Crystals that contain scandium: mean nearest-neighbour distance and formation energy

Each of the 12 crystals that contain scandium in the table was calculated with PBEsol in CP2K, and the columns give the mean nearest-neighbour distance and formation energy that came out.

| crystal | structure | mean nearest-neighbour distance (Å) | formation energy (eV/atom) |
|---|---|---|---|
| YSc3O6 | R3 | 2.096 | -3.574 |
| ScAlO3 | R3c | 1.920 | -3.343 |
| YScV2O8 | I-4 | 1.819 | -2.990 |
| CaSc2HfO6 | P4/mmm | 2.114 | -2.908 |
| Sc5AlN6 | P31m | 2.054 | -1.841 |
| ScAlN2 | Pmm2 | 2.095 | -1.688 |
| LaSc2AlN4 | P2/m | 2.203 | -1.429 |
| ScGaN2 | P4/mmm | 2.186 | -1.091 |
| ScTiPt2 | Amm2 | 2.660 | -1.027 |
| ScSbTe2S | Cm | 2.764 | -0.777 |
| ScIrSb | P-62m | 2.744 | -0.632 |
| Sc2GeTe2Se2 | R-3m | 2.680 | -0.542 |

- ScSbTe2S has the largest mean nearest-neighbour distance in the table, at 2.764 Å, and YScV2O8 has the smallest mean nearest-neighbour distance, at 1.819 Å.
- If you compare two crystals from the table, the one with the larger mean nearest-neighbour distance usually also has the higher formation energy.
- Compare YSc3O6 with YScV2O8. Although YSc3O6 has a larger mean nearest-neighbour distance (2.096 Å versus 1.819 Å), its formation energy is lower (-3.574 eV/atom versus -2.990 eV/atom).
- For CaSc2HfO6 the mean nearest-neighbour distance is 2.114 Å, for ScAlN2 it is 2.095 Å, almost the same. Their formation energy, on the other hand, is -2.908 eV/atom and -1.688 eV/atom.